# Table of product of resistivity and mean free path, minimum optical phonon frequency and electron mean free path at 300 K for crystals that contain nickel

The table lists product of resistivity and mean free path, minimum optical phonon frequency and electron mean free path at 300 K for 11 crystals that contain nickel, all calculated with PBEsol in the unnamed plane-wave code.

```
crystal,resistivity × mean free path (×10⁻¹⁶ Ω m²),min. optical phonon at Γ (cm⁻¹),electron mean free path at 300 K (nm)
Ni2W (Cmcm),15.96,129.57,11
Al3NiCuRu (P4mm),10.89,125.81,10
Hf2Ni (I4/mcm),19.89,93.82,2
In2Ni3Cu (P-6m2),13.91,47.04,13
In3Ni2 (P-3m1),14.14,111.17,21
Al3Ni2 (P-3m1),13.42,203.18,29
NbNi2Rh (P4/mmm),33.30,151.18,50
Ni4Mo (I4/m),10.41,205.59,4
Al3NiCu2 (P4/mmm),11.75,121.80,19
Al3NiPtIr (P4mm),12.77,73.92,16
Al2NiCu (Heusler),9.74,142.14,21
```

At the top of the range sits NbNi2Rh, with a product of resistivity and mean free path of 33.30 ×10⁻¹⁶ Ω m². Al2NiCu is at the bottom with 9.74 ×10⁻¹⁶ Ω m². No clear relation between minimum optical phonon frequency and product of resistivity and mean free path shows up in this table. Averaged over the 5 crystals that contain aluminium, the product of resistivity and mean free path is 11.71 ×10⁻¹⁶ Ω m². The remaining crystals average 17.93 ×10⁻¹⁶ Ω m².